17 crystals with the cubic Laves structure, each with its lattice parameter a, bulk modulus and Debye temperature. The numbers come from my PET-MAD-S 1.6 calculations in UPET 0.3.1.

| crystal | a (Å) | bulk modulus (GPa) | elastic Debye temperature (K) |
|---|---|---|---|
| LaMg2 | 8.759 | 32.2 | 249 |
| MgAg2 | 7.751 | 72.3 | 232 |
| Au2Pb | 8.062 | 87.9 | 109 |
| SrPd2 | 7.857 | 90.7 | 232 |
| ZrV2 | 7.378 | 106.8 | 284 |
| BaPt2 | 7.993 | 110.7 | 205 |
| ZrAl2 | 7.477 | 110.9 | 585 |
| Au2Bi | 8.038 | 114.4 | 132 |
| SrPt2 | 7.824 | 120.2 | 268 |
| CdPd2 | 7.439 | 121.0 | 211 |
| LaPt2 | 7.833 | 128.2 | 202 |
| LaRh2 | 7.667 | 134.8 | 261 |
| NbZn2 | 7.082 | 139.1 | 401 |
| YPt2 | 7.638 | 152.2 | 280 |
| TaNb2 | 7.614 | 164.4 | 242 |
| TaV2 | 7.100 | 171.1 | 370 |
| V2W | 6.949 | 204.9 | 366 |

LaMg2 has the largest lattice parameter a in the table, 8.759 Å. V2W has the smallest, 6.949 Å. The lattice parameter a and the Debye temperature tend to move in opposite directions here. SrPt2 and CdPd2 go against this. SrPt2 has the larger lattice parameter a (7.824 Å against 7.439 Å), yet its Debye temperature is higher: 268 K against 211 K. LaMg2 and LaPt2 break the tendency too. LaMg2 has the larger lattice parameter a (8.759 Å against 7.833 Å), yet its Debye temperature is higher (249 K against 202 K). For ZrAl2 and CdPd2 the lattice parameter a is almost equal (7.477 Å, 7.439 Å). Their Debye temperatures differ clearly, 585 K and 211 K. I split the table: 3 crystals contain vanadium, with a mean lattice parameter a of 7.142 Å. The rest have a mean of 7.788 Å.